## Density and refractive index at 193 nm across crystals of three elements

Below are calculated density and refractive index at 193 nm for 19 crystals of three elements. Method: rev-vdW-DF2, program: VASP 6.6.1. The mean atomic mass column isn't a calculated result. It follows directly from the formula.

| crystal | structure | density (g/cm³) | mean atomic mass (u) | refractive index at 193 nm |
|---|---|---|---|---|
| B2PN | Amm2 | 2.26 | 17 | 2.26 |
| Al2PN | Amm2 | 2.71 | 25 | 1.78 |
| NbAlF8 | Amm2 | 3.33 | 27 | 2.11 |
| ScFeO3 | P4mm | 4.13 | 30 | 1.88 |
| NbInF8 | Amm2 | 4.69 | 36 | 1.88 |
| Ge3SnO6 | R3 | 4.90 | 43 | 2.00 |
| PdGeO3 | C2/m | 6.02 | 45 | 1.62 |
| Ga2PN | Amm2 | 4.50 | 46 | 1.59 |
| GeSnO3 | R-3 | 5.07 | 48 | 2.12 |
| LaFeO3 | P4mm | 6.63 | 49 | 2.10 |
| Ta3NbAl12 | Im-3m | 6.28 | 60 | 1.34 |
| BiFeO3 | P4mm | 7.77 | 63 | 1.69 |
| Zr2PtS6 | P-31m | 4.86 | 63 | 1.84 |
| Lu2Ge2O5 | P-3m1 | 7.54 | 64 | 2.03 |
| GePb5O8 | P-1 | 8.96 | 88 | 1.70 |
| AgAuS2 | C2/m | 7.55 | 92 | 1.49 |
| SiSbTe3 | R-3 | 5.50 | 107 | 1.09 |
| PdGeTe3 | C2/m | 6.24 | 112 | 1.34 |
| Hg4Se3S | P-1 | 8.34 | 134 | 0.97 |

Mean atomic mass and refractive index at 193 nm tend to move in opposite directions here. The crystals with a higher mean atomic mass mostly show a lower refractive index at 193 nm. This does not hold for GeSnO3 and Al2PN, though: the mean atomic mass of GeSnO3 is higher (48 u compared with 25 u), yet its refractive index at 193 nm is higher than that of Al2PN (2.12 compared with 1.78).

The 3 crystals that contain sulfur have a mean refractive index at 193 nm of 1.43, the others one of 1.78. B2PN has the highest refractive index at 193 nm in the table at 2.26, and Hg4Se3S the lowest at 0.97.